Computed values of minimum direct gap and ionisation energy for films that contain bismuth

The table lists the minimum direct gap and ionisation energy of 13 films that contain bismuth, calculated with LAK in VASP. Relaxation of the crystal structures had been done with PBEsol before the present calculations.

| crystal | crystal structure | film | minimum direct gap (eV) | ionisation energy (eV) |
|---|---|---|---|---|
| BiAsO4(001) | I4_1/a | 11.6 Å | 3.453 | 7.6 |
| Na2YBiS4(11-20) | – | 8 Å, Y at the surface | 3.268 | 5.3 |
| MgTiBi2O6(11-20) | R-3 | 11.3 Å | 2.670 | 5.9 |
| NaBiS2(11-20) | R-3m | 8.0 Å | 2.396 | 5.0 |
| Na2BiSbS4(11-20) | – | 8 Å, Sb at the surface | 2.357 | 5.0 |
| AgBi2S3Cl(010) | P2_1/m | 4.0 Å | 1.947 | 5.6 |
| Al3BiAs2(100) | I-4m2 | 4.2 Å | 1.534 | 4.7 |
| B3BiSbAs(11-20) | P3m1 | 7.3 Å | 0.880 | 4.8 |
| Ge2BiSbTe5(010) | Cm | 6.1 Å | 0.650 | 4.3 |
| BaAgBi(11-20) | P6_3/mmc | 9.8 Å | 0.408 | 3.6 |
| BiSb(11-20) | R3m | 8.9 Å | 0.386 | 4.3 |
| BiSbTe2Se(010) | Cm | 6.4 Å | 0.311 | 4.6 |
| Na3Bi(0001) | P6_3/mmc | 19.3 Å | 0.152 | 2.8 |

As a tendency, the ionisation energy is higher in those crystals whose minimum direct gap is larger. NaBiS2(11-20) and AgBi2S3Cl(010) depart from this pattern. The minimum direct gap is larger for NaBiS2(11-20) (2.396 eV) than for AgBi2S3Cl(010) (1.947 eV), yet the ionisation energy of NaBiS2(11-20), at 5.0 eV, is lower than the 5.6 eV found for AgBi2S3Cl(010). No crystal here exceeds BiAsO4(001) in ionisation energy, and none falls below Na3Bi(0001).